The table below lists the elastic constant C44, mean nearest-neighbour distance and bulk modulus of 14 crystals of three elements. All values were calculated with SG4 using VASP 6.6.1.

| crystal | structure | C44 (GPa) | mean nearest-neighbour distance (Å) | bulk modulus (GPa) |
|---|---|---|---|---|
| MgAl2O4 | spinel | 142.07 | 1.924 | 192.35 |
| Ga2In5As7 | R3m | 24.12 | 2.553 | 58.87 |
| Al2CoRu | P4/mmm | 135.70 | 2.506 | 203.37 |
| Ga2In5Sb7 | R3m | 18.75 | 2.745 | 44.79 |
| Sc2AlGa | P4/mmm | 85.28 | 2.888 | 81.32 |
| Hg3PbTe4 | P-43m | 3.96 | 2.874 | 36.28 |
| CaGeO3 | cubic perovskite | 136.84 | 2.024 | 189.81 |
| Ga2TeS2 | I4_1md | 20.94 | 2.342 | 26.47 |
| Sc2GaAg | P4/mmm | 63.37 | 2.911 | 89.43 |
| Sc2ZnGa | P4/mmm | 82.93 | 2.866 | 85.13 |
| AlAgTe2 | P-4m2 | 19.68 | 2.667 | 50.29 |
| Ca2MgO3 | P-3m1 | 84.95 | 2.280 | 123.84 |
| Ga2In5N7 | R3m | 47.83 | 2.060 | 144.46 |
| BaGeO3 | cubic perovskite | 150.11 | 2.114 | 160.68 |

Crystals with a higher elastic constant C44 tend to have a higher bulk modulus as well. Sc2AlGa and Ga2In5N7 are one example that goes against this tendency. Sc2AlGa has the higher elastic constant C44 (85.28 GPa against 47.83 GPa), but its bulk modulus is lower: 81.32 GPa against 144.46 GPa.

Of all the crystals listed, BaGeO3 has the highest elastic constant C44, at 150.11 GPa. The lowest elastic constant C44 belongs to Hg3PbTe4, at 3.96 GPa. If we take the 4 crystals that contain oxygen, their mean elastic constant C44 is 128.49 GPa. For the remaining crystals it is 50.26 GPa.